The table below lists the Young's modulus and Poisson's ratio of 21 crystals of space group Cmmm, as calculated with PET-OMat-S in UPET.

| crystal | Young's modulus (GPa) | Poisson's ratio |
|---|---|---|
| LaIn2Ni | 70.4 | 0.329 |
| Al4SbAs2P | 84.5 | 0.315 |
| ScTaIn2 | 117.3 | 0.298 |
| TiNb | 70.3 | 0.409 |
| AlIn3Au2 | 52.4 | 0.368 |
| YSc2AlN4 | 294.9 | 0.236 |
| BaNi3O4 | 105.4 | 0.250 |
| HfTiC | 279.2 | 0.229 |
| Al3Fe5 | 208.2 | 0.248 |
| WMoSi4 | 380.2 | 0.195 |
| Ti6CoNi2W3 | 144.5 | 0.356 |
| CdCo6Hg2Si3 | 177.5 | 0.307 |
| CoNiPd2 | 193.7 | 0.286 |
| TaNbAl10Pt4 | 138.8 | 0.331 |
| MnFe2Ni9 | 238.3 | 0.270 |
| Ge3SnSe4 | 77.2 | 0.264 |
| MnCr5 | 281.4 | 0.241 |
| HfTi2N | 201.6 | 0.260 |
| CoNiF4 | 107.2 | 0.329 |
| LiFeF4 | 53.4 | 0.327 |
| TiNbMn2O8 | 234.0 | 0.285 |

As a rule, those crystals whose Poisson's ratio is higher have a Young's modulus that is lower. Not every pair follows the trend. Ti6CoNi2W3, whose Poisson's ratio is higher than that of Ge3SnSe4 (0.356 versus 0.264), has a Young's modulus of 144.5 GPa, which is higher than the 77.2 GPa found for Ge3SnSe4. The same irregularity appears in the comparison of CdCo6Hg2Si3 with BaNi3O4, where CdCo6Hg2Si3 combines the higher Poisson's ratio (0.307, against 0.250) with a Young's modulus that is higher (177.5 GPa, against 105.4 GPa). Of all the entries, TiNb shows the highest Poisson's ratio (0.409) and WMoSi4 the lowest (0.195). The 3 crystals that contain niobium have a mean Poisson's ratio of 0.342, compared with 0.284 for the others.